Calculated mean nearest-neighbour distance and density for crystals that contain tantalum

We calculated the mean nearest-neighbour distance and density of 10 crystals that contain tantalum. The method was SevenNet-0. The program was SevenNet. The results are collected in the table below.

```
crystal            mean nearest-neighbour distance (Å)  density (g/cm³)
TaNb2Al7Ni2 (Cm)                                2.6434              6.1
Ti2TaCo8W (R3m)                                 2.4704             10.5
TaPb2BiO6 (Fm-3m)                               2.2340              9.3
Ti2Ta2NbC5 (C2/m)                               2.1893              9.3
Ti3TaMn4 (Fmmm)                                 2.5905              8.3
ZrTaCl6 (Fm-3m)                                 2.4541              3.3
ZrTa2N3 (I4/mmm)                                2.1919             11.8
TiTaVC3 (I4mm)                                  2.1208              8.6
RbNaTa2O6 (Amm2)                                2.1172              7.2
LaTaPb2O6 (C2/m)                                2.1498              8.7
```

Next, compare the mean nearest-neighbour distance with the density. In this table, the two show no clear relation. Look at Ti2TaCo8W and ZrTaCl6. They nearly share the same mean nearest-neighbour distance: 2.4704 Å against 2.4541 Å. But the density of Ti2TaCo8W is 10.5 g/cm³, while that of ZrTaCl6 is 3.3 g/cm³. Which crystal has the largest mean nearest-neighbour distance? The answer is TaNb2Al7Ni2, with 2.6434 Å. The smallest mean nearest-neighbour distance is found for RbNaTa2O6, with 2.1172 Å.